## Calculated formation energy and volume per atom for crystals that contain tellurium

The following table gives formation energy and volume per atom for 12 crystals that contain tellurium, as calculated by MACE at the MACE-MPA-0+D3(BJ) level.

```
crystal,formation energy (eV/atom),volume per atom (Å³)
Li2TeO3 (Cmm2),-1.75,13.548
P2TeO8 (Pnnm),-1.74,12.338
Na4TeSeO6 (P3),-1.65,14.578
RbHfAgTe3 (P2_1/m),-0.76,30.593
Ga4Te3S (Cm),-0.41,27.377
GaIn3Te2Se2 (P3m1),-0.37,31.172
Bi5SbTe4S5 (Cm),-0.34,29.309
GaTe (P-6m2),-0.33,28.992
WTeSe (R3m),-0.33,21.976
In4Te3S (Pm),-0.33,33.377
CdHgTeSe (R3m),-0.31,32.077
GeSbTe3 (R-3),-0.08,31.070
```

Volume per atom ranges from 12.338 Å³ for P2TeO8 to 33.377 Å³ for In4Te3S. Formation energy and volume per atom tend to rise together across the table. The tendency does not hold for WTeSe compared with RbHfAgTe3. Although WTeSe has the higher formation energy (-0.33 eV/atom, against -0.76 eV/atom for RbHfAgTe3), its volume per atom of 21.976 Å³ is smaller than the 30.593 Å³ of RbHfAgTe3. Another case: GaTe has a higher formation energy than GaIn3Te2Se2 (-0.33 eV/atom vs. -0.37 eV/atom), while the volume per atom of GaTe (28.992 Å³) is smaller than that of GaIn3Te2Se2 (31.172 Å³). The 3 crystals that contain oxygen have a mean volume per atom of 13.488 Å³. For the others, the mean is 29.549 Å³.

Not all of these crystals are necessarily makeable. The calculations do not address this, and some crystals exist only on paper.